# Table: defect formation energy and maximum shift of a host atom of silicon interstitials in crystals that contain germanium

Below: defect formation energy and maximum shift of a host atom for 6 silicon interstitials in crystals that contain germanium, as calculated with PBEsol in GPAW 26.7.0.

| crystal | crystal structure | defect | defect formation energy (eV) | max. shift of a host atom (Å) |
|---|---|---|---|---|
| Si5GeSn2 | P-42m | Si interstitial, cell of 33 atoms | 2.889 | 0.064 |
| Si5Ge | Imm2 | Si interstitial, cell of 31 atoms | 3.295 | 0.172 |
| Si5Ge7 | Pm | Si interstitial, cell of 25 atoms | 3.254 | 1.078 |
| Si2Ge3 | R-3m | Si interstitial, cell of 31 atoms | 2.969 | 1.560 |
| SiGe7 | Cmm2 | Si interstitial, −1% biaxial strain in the (110) plane, cell of 33 atoms | 3.606 | 2.371 |
| SiGe2Sn | P3m1 | Si interstitial, cell of 37 atoms | 2.171 | 2.498 |

The maximum shift of a host atom ranged from 0.064 Å for the Si interstitial in Si5GeSn2 up to 2.498 Å for the Si interstitial in SiGe2Sn. Across these crystals, the maximum shift of a host atom showed no clear dependence on the defect formation energy.

All defects were treated as neutral, and the energies refer to atoms exchanged with the pure elements.